Below are band gap and ionisation energy of 14 sheets that contain iodine. The values come from HSE06 calculations run in VASP 6.6.1. These calculations start from structures relaxed with PBE+D3(BJ).

```
crystal                 form  band gap (eV)  ionisation energy (eV)
LaIO            single layer          4.818                   7.233
CdI2                3 layers          3.276                   6.916
MgI2     parallel, I over Mg          4.394                   7.002
BiSbI6          single layer          2.917                   6.691
SrIF                2 layers          5.572                   7.398
CuI                 4 layers          2.949                   5.574
Cd2AsI          single layer          1.073                   4.575
InAgI4              2 layers          1.463                   6.274
AlCuI4              3 layers          1.476                   5.642
NbIBrO              2 layers          1.822                   6.041
BiI3            single layer          3.307                   7.091
PbI2            single layer          3.341                   6.909
CdPbI4              2 layers          3.048                   6.652
SbI3                3 layers          2.620                   6.453
```

A larger band gap generally goes with a higher ionisation energy, though not in every case. An exception: CuI has a larger band gap than InAgI4 (2.949 eV, 1.463 eV), while its ionisation energy of 5.574 eV is lower than the 6.274 eV of InAgI4. The highest ionisation energy in the table belongs to SrIF (7.398 eV), the lowest to Cd2AsI (4.575 eV).